The values below are calculated, not measured. They give the formation energy, volume per atom and density of 9 crystals of space group P-6m2, from PBEsol runs in VASP. Note one point about the mean atomic mass. It is taken from the formula, not calculated.

```
crystal,mean atomic mass (u),formation energy (eV/atom),volume per atom (Å³),density (g/cm³)
CaMg4Sc,30,-0.02,25.1,2.01
Na6TeC,35,0.21,25.0,2.30
Cr5W2N7,52,-0.60,8.6,10.04
ZrV9,55,0.35,14.1,6.46
Co2Pd,75,0.10,12.0,10.35
Al3Cu3Ir2,82,-0.32,14.3,9.50
TaCo4W,100,-0.15,11.9,13.99
La3PbAs3S,110,-0.99,32.6,5.61
HgRu4Pb,135,0.74,16.2,13.89
```

Of all crystals here, La3PbAs3S has the largest volume per atom. Its value is 32.6 Å³. The smallest volume per atom belongs to Cr5W2N7, with 8.6 Å³. The table shows a trend. When the volume per atom is larger, the density is mostly lower.

Compare HgRu4Pb and Cr5W2N7: volume per atom 16.2 Å³ and 8.6 Å³, density 13.89 g/cm³ and 10.04 g/cm³. Here the crystal with the larger volume per atom has the higher density, against the trend. The atoms of HgRu4Pb have a mean mass of 135 u. Those of Cr5W2N7 have 52 u. This difference explains why HgRu4Pb is the denser crystal, even with its larger volume per atom. Density is simply mean atomic mass divided by volume per atom.